Computed distance to the site's neighbours, maximum atomic spin moment, change in volume per atom and maximum gap near the Fermi level for a set of point defects in crystals that contain oxygen

We calculated the distance to the site's neighbours, maximum atomic spin moment, change in volume per atom and maximum gap near the Fermi level of 11 point defects in crystals that contain oxygen with r2SCAN+D3(BJ) in the unnamed code. The results are collected in the table below.

```
crystal    crystal structure                      defect  mean distance to neighbours (Å)  max. spin moment of an atom (μB)  change in volume (%)  max. gap near the Fermi level (eV)
Ta2VO6              P4_2/mnm   S-doped, cell of 36 atoms                             2.31                               2.2                 2.782                               0.341
Sr2LaRuO6                R-3  Ca-doped, cell of 40 atoms                             2.25                               1.5                -2.349                               0.861
CaV2O5                  Pmmn                    12.5% Nb                             1.78                               1.0                 1.304                               1.527
SiO2                  rutile   V-doped, cell of 48 atoms                             1.88                               0.9                 1.547                               1.344
Mg4CdO5                 I4/m  Cu-doped, cell of 40 atoms                             2.14                               0.7                -2.118                               1.668
TiO2                I4_1/amd  Cu-doped, cell of 54 atoms                             1.92                               0.5                -0.299                               1.621
MgGeO3                   R-3  Au-doped, cell of 40 atoms                             2.27                               0.5                 2.678                               2.103
SnO2                  rutile                    6.25% As                             2.44                               0.4                 6.776                               0.377
ZrO2                  Pca2_1  Ag-doped, cell of 24 atoms                             2.24                               0.4                -0.045                               3.011
GaInO3                   R3c                      25% Zn                             2.08                               0.2                 1.335                               2.204
AlGa3O6                   R3  Zn-doped, cell of 40 atoms                             2.05                               0.1                 0.405                               3.949
```

- Of all crystals in the table, Zn-doped AlGa3O6 has the largest maximum gap near the Fermi level and S-doped Ta2VO6 the smallest.
- The maximum gap near the Fermi level and the maximum atomic spin moment tend to move in opposite directions: a larger maximum gap near the Fermi level usually goes with a smaller maximum atomic spin moment.
- The tendency does not hold for Cu-doped Mg4CdO5 and SnO2 with 6.25% As. For Cu-doped Mg4CdO5, the maximum gap near the Fermi level is 1.668 eV and the maximum atomic spin moment is 0.7 μB. For SnO2 with 6.25% As, they are 0.377 eV and 0.4 μB. So Cu-doped Mg4CdO5 has the larger maximum gap near the Fermi level but the larger maximum atomic spin moment.